The table gives volume per atom and bulk modulus of 8 crystals that contain tellurium. These are calculated values, obtained with PBEsol in the unnamed code. The calculations do not give the mean atomic mass. The formula fixes it.

| crystal | structure | volume per atom (Å³) | bulk modulus (GPa) | mean atomic mass (u) |
|---|---|---|---|---|
| RhTe | NiAs type | 19.49 | 145 | 115.25 |
| ZnBe2CdTeSe3 | Cm | 21.98 | 63 | 70.04 |
| BeCu2GeTe2Se2 | C2 | 22.38 | 65 | 77.73 |
| Mg2Cd2TeS3 | Pm | 25.89 | 52 | 62.15 |
| Zn3Be2CdTe6 | P1 | 26.71 | 51 | 91.01 |
| Mg2ZnHgTe2S2 | Fmm2 | 26.86 | 48 | 79.24 |
| Hg4Te3S | Pmm2 | 32.00 | 45 | 152.15 |
| MgTe | R3m | 33.38 | 36 | 75.95 |

Sorting by bulk modulus roughly reverses the order by volume per atom. A higher bulk modulus mostly means a smaller volume per atom. Compare BeCu2GeTe2Se2 and ZnBe2CdTeSe3. Bulk modulus: 65 GPa and 63 GPa. Volume per atom: 22.38 Å³ and 21.98 Å³. So BeCu2GeTe2Se2 has the higher bulk modulus but the larger volume per atom.

The volume per atom of MgTe is the largest in the set (33.38 Å³). The volume per atom of RhTe is the smallest (19.49 Å³). Grouped by whether they contain magnesium: mean volume per atom is 28.71 Å³ for the 3 that do and 24.51 Å³ for those that do not.